Table entries give the volume per atom and density for 10 crystals that contain silicon. These values come from r2SCAN calculations carried out in VASP. The mean atomic mass requires no calculation of the crystal. It is fixed by the composition.

| crystal | mean atomic mass (u) | volume per atom (Å³) | density (g/cm³) |
|---|---|---|---|
| YOs2Si2 (I4/mmm) | 105.1 | 16.72 | 10.44 |
| SiSn2 (P3m1) | 88.5 | 29.88 | 4.92 |
| TaSi2 (cubic Laves) | 79.0 | 13.67 | 9.60 |
| Mo3Si (Cu3Au type) | 79.0 | 14.86 | 8.83 |
| Si3Te (Cu3Au type) | 53.0 | 19.07 | 4.61 |
| SiGe (R-3m) | 50.4 | 21.39 | 3.91 |
| CoSi (rock salt) | 43.5 | 12.41 | 5.82 |
| CdSiN2 (P-4m2) | 42.1 | 11.83 | 5.91 |
| Si3N4 (P31c) | 20.0 | 10.44 | 3.19 |
| Si2B3 (P-3m1) | 17.7 | 9.30 | 3.16 |

The table shows a tendency for the mean atomic mass to grow as the volume per atom grows. SiGe and TaSi2 run against this tendency. SiGe has the larger volume per atom (21.39 Å³ against 13.67 Å³), yet its mean atomic mass is lower (50.4 u against 79.0 u). The volume per atom ranges from 9.30 Å³ for Si2B3 to 29.88 Å³ for SiSn2.